The table below lists density, density of states near the Fermi level, formation energy and volume per atom for 8 crystals that contain sulfur. All values were calculated with HSE06 in the unnamed code.

```
crystal          density (g/cm³)  DOS within 0.2 eV of the Fermi level (states/eV per atom)  formation energy (eV/atom)  volume per atom (Å³)
Cu3AsSe3S (R3m)             5.34                                                       0.14                      -0.226                  20.8
RuS2 (rutile)               5.40                                                       0.27                      -0.333                  16.9
HgS (rock salt)             9.25                                                       0.34                      -0.017                  20.9
BeCu3S4 (P-43m)             4.09                                                       0.35                      -0.351                  16.6
Pt4GeS5 (R-3m)             10.53                                                       0.40                      -0.012                  16.0
AlWS4 (Cmmm)                4.96                                                       0.44                      -0.561                  18.9
TaS (NiAs type)            11.71                                                       0.47                      -0.811                  15.1
VS (NiAs type)              5.35                                                       0.60                      -0.982                  12.9
```

The density of states near the Fermi level of VS is the highest here, 0.60 states/eV per atom. The density of states near the Fermi level of Cu3AsSe3S is the lowest, 0.14 states/eV per atom. Crystals with a higher density of states near the Fermi level mostly have a smaller volume per atom. It is a tendency, not a strict rule. Compare AlWS4 with BeCu3S4. AlWS4 has the higher density of states near the Fermi level of the two, 0.44 states/eV per atom against 0.35 states/eV per atom. Its volume per atom is still larger, 18.9 Å³ against 16.6 Å³.